Table of maximum zone-centre phonon frequency without LO shift, elastic constant C12, minimum optical phonon frequency and elastic constant C11 for crystals of space group P3m1

My calculations with PET-OMat-S in UPET 0.3.1 gave the maximum zone-centre phonon frequency without LO shift, elastic constant C12, minimum optical phonon frequency and elastic constant C11 of the 18 crystals of space group P3m1 shown in the table.

<table>
<tr><th>crystal</th><th>max. phonon at Γ, no LO shift (cm⁻¹)</th><th>C12 (GPa)</th><th>min. optical phonon at Γ (cm⁻¹)</th><th>C11 (GPa)</th></tr>
<tr><td>Ca2SbI</td><td>206</td><td>14.9</td><td>44.5</td><td>42.07</td></tr>
<tr><td>GaBiAsP</td><td>328</td><td>25.5</td><td>31.2</td><td>85.99</td></tr>
<tr><td>ZnCd3Te4</td><td>169</td><td>28.7</td><td>25.2</td><td>55.33</td></tr>
<tr><td>AlGa2In3As6</td><td>339</td><td>36.2</td><td>30.0</td><td>92.80</td></tr>
<tr><td>Cd6TeSeS4</td><td>275</td><td>38.4</td><td>20.7</td><td>68.66</td></tr>
<tr><td>Mg2Zn4SeS5</td><td>391</td><td>43.9</td><td>36.1</td><td>94.51</td></tr>
<tr><td>CdGeAsN</td><td>657</td><td>49.4</td><td>63.9</td><td>120.60</td></tr>
<tr><td>CoAgAu4Sn6</td><td>219</td><td>60.7</td><td>28.2</td><td>86.44</td></tr>
<tr><td>Ag2AuSn</td><td>148</td><td>77.2</td><td>39.0</td><td>78.74</td></tr>
<tr><td>V2GeSn</td><td>312</td><td>103.7</td><td>142.5</td><td>70.20</td></tr>
<tr><td>Ti3Pt3SiGe2</td><td>322</td><td>120.1</td><td>64.3</td><td>251.18</td></tr>
<tr><td>AlCuIr2</td><td>342</td><td>138.4</td><td>81.8</td><td>374.01</td></tr>
<tr><td>Al4Pt2Ru2Mo</td><td>316</td><td>146.1</td><td>56.0</td><td>153.00</td></tr>
<tr><td>CoNiPt</td><td>274</td><td>149.6</td><td>88.4</td><td>376.29</td></tr>
<tr><td>ZrHfTi2Mo8</td><td>325</td><td>157.4</td><td>98.7</td><td>274.61</td></tr>
<tr><td>VMoN2</td><td>698</td><td>194.7</td><td>118.8</td><td>256.69</td></tr>
<tr><td>TaMo2CN2</td><td>696</td><td>199.6</td><td>131.2</td><td>582.53</td></tr>
<tr><td>Ti2SiCN2</td><td>748</td><td>535.1</td><td>86.9</td><td>87.42</td></tr>
</table>

As far as I can see, the elastic constant C12 tends to be higher where the minimum optical phonon frequency is higher, with some exceptions. I noticed at least one case that does not fit. With 44.5 cm⁻¹, the minimum optical phonon frequency of Ca2SbI is higher than the 28.2 cm⁻¹ of CoAgAu4Sn6, but the elastic constant C12 of Ca2SbI is lower, at 14.9 GPa against 60.7 GPa. A further exception in my data is V2GeSn compared with Ti2SiCN2. Although the minimum optical phonon frequency of V2GeSn is higher (142.5 cm⁻¹, against 86.9 cm⁻¹ for Ti2SiCN2), its elastic constant C12 is lower, at 103.7 GPa compared with 535.1 GPa. For the 3 crystals that contain titanium, I got a mean elastic constant C12 of 270.9 GPa, compared with 87.1 GPa for all other crystals in the table.